SevenNet calculations at the SevenNet-l3i5 level gave the distance to the site's neighbours and change in volume per atom of the 12 point defects in crystals that contain gallium listed here.

\begin{tabular}{lrrrr}
\hline
crystal & crystal structure & defect & mean distance to neighbours (Å) & change in volume (\%) \\
\hline
Ti10Ga6C & P-31m & 10\% Ta & 2.715 & 1.1 \\
GaIn2N3 & P3m1 & 8.33\% Pb & 2.222 & 0.9 \\
Ga3SbAs2 & P3m1 & 25\% Ge & 2.486 & -1.6 \\
YScGa4N6 & Cm & 16.7\% C & 2.196 & 1.7 \\
GaInP2 & C2/m & As-doped, cell of 36 atoms & 2.937 & 7.3 \\
Ga2In2Sb3As & Cm & Ti-doped, cell of 32 atoms & 2.659 & 0.4 \\
Ga2AsP & Cm & 11.1\% Se, −0.75\% biaxial strain in the (11-20) plane & 2.542 & 0.4 \\
GaAlN2 & P3m1 & 25\% Sn & 2.217 & 5.2 \\
Ga3In2P5 & Cm & 11.1\% Pb & 2.671 & 2.7 \\
Ga3InN4 & P-43m & Zn-doped, cell of 32 atoms & 2.046 & -1.6 \\
Ga2InSb2As & P3m1 & Se-doped, cell of 24 atoms & 2.757 & 1.3 \\
GaBO3 & R-3c & 16.7\% N & 1.480 & 1.8 \\
\hline
\end{tabular}

No clear trend links change in volume per atom and distance to the site's neighbours across these crystals. The 3 crystals that contain phosphorus have a mean change in volume per atom of 3.5 %, the others one of 1.0 %.